For 9 films with (010) faces, ionisation energy, minimum direct gap and electron affinity were calculated with LDA in VASP and are tabulated below. Prior to these runs, each structure was relaxed with r2SCAN.

| crystal | crystal structure | film | ionisation energy (eV) | minimum direct gap (eV) | electron affinity (eV) |
|---|---|---|---|---|---|
| In3AsP2(010) | Imm2 | 6.3 Å | 5.234 | 0.9 | 4.8 |
| Au2O3(010) | Fdd2 | 12.8 Å | 6.869 | 0.3 | 6.6 |
| LaCO(010) | C2/m | 7.9 Å | 4.824 | 2.9 | 2.1 |
| Si2Ge(010) | Imm2 | 11.7 Å, H-capped | 4.629 | 0.9 | 3.8 |
| YScInN3(010) | Imm2 | 4.7 Å | 4.160 | 1.6 | 2.8 |
| RbK2Cl3(010) | Immm | 9.5 Å | 6.337 | 4.7 | 1.7 |
| Na3In2CoO6(010) | C2/m | 9.4 Å | 4.045 | 0.6 | 3.6 |
| AlGa2As3(010) | Imm2 | 18.1 Å | 5.266 | 1.1 | 4.5 |
| PbF2(010) | Pnma | 9.6 Å | 6.382 | 4.2 | 2.2 |

Where the minimum direct gap is larger, the electron affinity is usually smaller. An exception: AlGa2As3(010) has the larger minimum direct gap (1.1 eV against 0.6 eV for Na3In2CoO6(010)) but a larger electron affinity (4.5 eV against 3.6 eV). The minimum direct gap spans from 0.3 eV for Au2O3(010) to 4.7 eV for RbK2Cl3(010).